Debye temperature, volume per atom, shear modulus and Poisson's ratio across crystals of space group Fm-3m that contain nickel

This brief covers 12 crystals of space group Fm-3m that contain nickel. Their Debye temperature, volume per atom, shear modulus and Poisson's ratio, as listed in the table, were calculated with PET-OMat-S in UPET.

| crystal | elastic Debye temperature (K) | volume per atom (Å³) | shear modulus (GPa) | Poisson's ratio |
|---|---|---|---|---|
| NiAu7 | 121 | 17.09 | 14.70 | 0.45 |
| LaNi2PbS6 | 182 | 18.98 | 11.80 | 0.43 |
| SrLaNi2S6 | 201 | 19.00 | 11.82 | 0.43 |
| BaLaNi2S6 | 238 | 19.49 | 18.10 | 0.40 |
| Ni7Sb | 390 | 11.83 | 66.21 | 0.33 |
| Fe3Ni | 405 | 11.49 | 61.21 | 0.33 |
| MnNi6Sn | 420 | 12.13 | 75.80 | 0.30 |
| CoNi6Pt | 434 | 11.51 | 95.01 | 0.29 |
| Ni7W | 434 | 11.37 | 93.32 | 0.31 |
| CoNi7 | 488 | 10.77 | 95.26 | 0.29 |
| Co7Ni | 491 | 10.84 | 97.43 | 0.26 |
| Ca2NiMoO6 | 548 | 11.98 | 65.13 | 0.30 |

Of all entries, the Poisson's ratio is highest for NiAu7, at 0.45, and lowest for Co7Ni, at 0.26. Crystals with a higher Poisson's ratio tend to have a lower shear modulus. The tendency does not hold for NiAu7 and LaNi2PbS6. Although NiAu7 has a higher Poisson's ratio (0.45, against 0.43 for LaNi2PbS6), its shear modulus of 14.70 GPa is higher than the 11.80 GPa of LaNi2PbS6. Averaged over the 3 crystals that contain sulfur, the Poisson's ratio is 0.42. For the remaining crystals the mean is 0.32.